Results for crystals of two elements: band gaps

The table lists the band gaps of 8 crystals of two elements, as calculated with AK13 in VASP. The calculations were performed on structures relaxed in advance with r2SCAN. Unlike the other columns, the mean atomic mass follows from the formula alone.

<table>
<tr><th>crystal</th><th>band gap (eV)</th><th>mean atomic mass (u)</th></tr>
<tr><td>SiC (P6_3mc)</td><td>3.1</td><td>20.05</td></tr>
<tr><td>BeSe (zinc blende)</td><td>4.3</td><td>43.99</td></tr>
<tr><td>SiGe (zinc blende)</td><td>1.5</td><td>50.36</td></tr>
<tr><td>InP (P4_2/mnm)</td><td>1.8</td><td>72.90</td></tr>
<tr><td>InP (zinc blende)</td><td>1.7</td><td>72.90</td></tr>
<tr><td>InAs (zinc blende)</td><td>0.6</td><td>94.87</td></tr>
<tr><td>Pd3Sn (Cu3Au type)</td><td>0.0</td><td>109.49</td></tr>
<tr><td>HgS (R3m)</td><td>0.6</td><td>116.33</td></tr>
</table>

Where the mean atomic mass is higher, the band gap is usually smaller. One exception is given by InP (P4_2/mnm) and SiGe, with values of mean atomic mass of 72.90 u and 50.36 u and values of band gap of 1.8 eV and 1.5 eV. Here the crystal with the higher mean atomic mass, InP (P4_2/mnm), has the larger band gap. The largest band gap in the table is found for BeSe (4.3 eV), the smallest for Pd3Sn (0.0 eV).